### Films with (110) faces that contain cobalt: surface energy and mean nearest-neighbour distance

The table below lists the surface energy and mean nearest-neighbour distance of 9 films with (110) faces that contain cobalt. All values were calculated with SevenNet-l3i5 in SevenNet 0.13.0.

| crystal | crystal structure | film | surface energy (J/m²) | mean nearest-neighbour distance (Å) |
|---|---|---|---|---|
| In2CoNi(110) | P4/mmm | 4.4 Å | 0.82 | 2.699 |
| CoRu2Sn(110) | Heusler | 8.8 Å | 1.71 | 2.614 |
| VAlCoCu(110) | P4mm | 3.9 Å | 1.96 | 2.441 |
| TaAlCo2(110) | Heusler | 4.2 Å | 1.83 | 2.440 |
| MnAlCo2(110) | Heusler | 6.0 Å | 2.07 | 2.435 |
| CoNiRuGe6(110) | Imm2 | 9.8 Å | 0.76 | 2.433 |
| FeCo2Ni(110) | P4/mmm | 6.9 Å | 2.52 | 2.399 |
| CoNi(110) | P4/mmm | 5.1 Å | 2.49 | 2.387 |
| CoNiB(110) | Fmmm | 5.3 Å | 2.55 | 2.008 |

The surface energy and the mean nearest-neighbour distance tend to move in opposite directions: where the surface energy is higher, the mean nearest-neighbour distance is mostly smaller. Here is one case that does not fit: the surface energy is 1.96 J/m² for VAlCoCu(110) and 0.76 J/m² for CoNiRuGe6(110), while the mean nearest-neighbour distance is 2.441 Å for VAlCoCu(110) and 2.433 Å for CoNiRuGe6(110), so VAlCoCu(110) has the larger mean nearest-neighbour distance of the two.